# Crystals of three elements and their formation energy and volume per atom

Calculated values of formation energy and volume per atom are reported here for 12 crystals of three elements. They were obtained with UPET at the PET-OMAD-S level. We note that the mean atomic mass follows from the composition and was not computed.

```
crystal           formation energy (eV/atom)  mean atomic mass (u)  volume per atom (Å³)
Cs3KBr4 (Pm-3m)                        −1.86                 94.68                44.235
Si3Ge2C (P3m1)                          0.29                 40.25                17.177
TaPdGe (P4/nmm)                        −0.29                120.00                16.425
GeSn2N4 (P2_1/m)                        0.10                 52.30                15.159
CuBiS2 (I-42d)                         −0.22                 84.16                23.464
TiSiC2 (Ima2)                          −0.06                 24.99                11.647
GaIn6Sb7 (R3m)                         −0.07                115.07                33.776
AlRu4Si3 (Im-3m)                       −0.76                 64.44                12.402
InBiTe (P3m1)                          −0.09                150.47                30.589
Sc2GaN3 (Immm)                         −1.41                 33.61                10.621
LaGa3Pt (I4mm)                         −0.84                108.63                19.520
In3AsP2 (Cm)                           −0.20                 80.22                26.318
```

- In most cases, a crystal whose volume per atom is larger also has a mean atomic mass that is higher.
- The trend does not hold for In3AsP2 and TaPdGe. The volume per atom is larger for In3AsP2 (26.318 Å³) than for TaPdGe (16.425 Å³), but the mean atomic mass of In3AsP2, 80.22 u, is lower than the 120.00 u of TaPdGe.
- A comparison of Cs3KBr4 with InBiTe gives a further counter-example. Despite its larger volume per atom (44.235 Å³, against 30.589 Å³ for InBiTe), Cs3KBr4 shows a mean atomic mass of 94.68 u, which is lower than the value of 150.47 u obtained for InBiTe.
- Averaged over the 3 crystals that contain indium, the volume per atom is 30.228 Å³. For the other crystals the average is 18.961 Å³.
- The values of volume per atom span the interval between 10.621 Å³, for Sc2GaN3, and 44.235 Å³, for Cs3KBr4.